Computed density of states near the Fermi level and volume per atom for a set of crystals that contain arsenic

The following table gives the density of states near the Fermi level and volume per atom of 8 crystals that contain arsenic, as calculated in Quantum ESPRESSO with LDA.

| crystal | DOS within 0.2 eV of the Fermi level (states/eV per atom) | volume per atom (Å³) |
|---|---|---|
| GaIn2Sb2As (P3m1) | 0.09 | 29.623 |
| GaSb2AsP2 (P3m1) | 0.26 | 26.284 |
| ZnSiAsP (R3m) | 0.06 | 19.719 |
| LiLaVAs2 (Pmmm) | 0.66 | 18.450 |
| AlAs (NiAs type) | 0.20 | 17.683 |
| Ga3AsPN (P3m1) | 0.08 | 17.372 |
| NaFeAs (P4/nmm) | 0.52 | 16.413 |
| BAsC2 (Pmm2) | 0.02 | 9.002 |

Knowing the volume per atom of a crystal in this table says little about its density of states near the Fermi level.